Mean nearest-neighbour distance and density of crystals that contain cobalt

For 8 crystals that contain cobalt, the mean nearest-neighbour distance and density were calculated with vdW-DF3-opt2 in Quantum ESPRESSO and are given in the table. The mean atomic mass is given by the composition and needs no calculation.

```
crystal              mean nearest-neighbour distance (Å)  mean atomic mass (u)  density (g/cm³)
CoGe2 (I4/mcm)                                     2.482                  68.1            8.326
GaCo (CsCl type)                                   2.470                  64.3            9.212
AlCoGe (P4/nmm)                                    2.414                  52.8            5.969
AlCo2SiGe2 (P-4m2)                                 2.396                  53.0            6.237
Al3Co4SiGe4 (I-42m)                                2.396                  52.9            6.098
CoSiGe (P4/nmm)                                    2.359                  53.2            6.407
AlCo4Si3Ge4 (I-42m)                                2.352                  53.1            6.321
Co2CuPtO4 (P2/m)                                   1.907                  55.1            9.097
```

The largest mean nearest-neighbour distance in the table belongs to CoGe2, at 2.482 Å, and the smallest to Co2CuPtO4, at 1.907 Å. The table shows no clear relation between the mean nearest-neighbour distance and the mean atomic mass.